Computed band gaps for crystals of space group Cm that contain nitrogen

For 15 crystals of space group Cm that contain nitrogen we calculated the band gaps with PBEsol, using Quantum ESPRESSO. The results are collected in the table below. The crystal structures used in these calculations had previously been relaxed with PBE. The mean atomic mass given in the table is derived from the composition alone and is not a result of the calculations.

| crystal | mean atomic mass (u) | band gap (eV) |
|---|---|---|
| ZrNb2MoN4 | 54 | 0.0 |
| Sc4InB2N7 | 30 | 0.8 |
| AlBN2 | 16 | 2.1 |
| Ta3WC2N2 | 97 | 0.0 |
| Sc5GaN6 | 32 | 1.0 |
| B2AsN | 28 | 0.0 |
| ScGaInN3 | 45 | 1.5 |
| SiGeN2O | 29 | 3.4 |
| Ta5NbN6 | 90 | 0.0 |
| TaNb3N4O4 | 48 | 1.7 |
| AlGaInN3 | 42 | 1.1 |
| Al5GaN6 | 24 | 3.5 |
| Ta5NbC2N4 | 90 | 0.0 |
| NaLi2C3N3O3 | 14 | 4.6 |
| Al2B4P5N | 22 | 0.9 |

A larger band gap is, on the whole, accompanied by a lower mean atomic mass. The comparison of TaNb3N4O4 with B2AsN runs counter to this trend. Although TaNb3N4O4 has the larger band gap of the two (1.7 eV against 0.0 eV), its mean atomic mass is higher (48 u against 28 u). Crystals that contain oxygen, of which there are 3, show a mean band gap of 3.2 eV, against 0.9 eV for the rest of the table.

These calculations cannot establish whether every crystal considered here can actually be synthesised. Some are known only as hypothetical structures.